This table lists the volume per atom and elastic constant C44 of 18 crystals of the CsCl type. All values were calculated with SevenNet-l3i5 in SevenNet.

```
crystal,volume per atom (Å³),C44 (GPa)
TaNb,18.32,3
CoSn,15.70,39
ScCd,22.32,29
CdPd,17.71,36
ScPt,18.07,36
ZnPd,14.50,39
AlCo,11.63,116
MnAg,16.45,62
NbCu,15.30,65
MgAg,18.56,24
CoGe,12.35,41
LiPd,13.53,47
NiSi,11.29,41
NiGe,12.89,28
RuSi,12.70,66
VMn,11.88,50
NiB,7.64,53
YIn,26.83,22
```

Now compare elastic constant C44 and volume per atom. Crystals with a higher elastic constant C44 mostly have a smaller volume per atom. This is a tendency, not a strict rule. Here is a case that breaks the rule. NbCu has an elastic constant C44 of 65 GPa, NiSi one of 41 GPa. So the elastic constant C44 is higher for NbCu. Its volume per atom is 15.30 Å³, though, and that is larger than 11.29 Å³ for NiSi.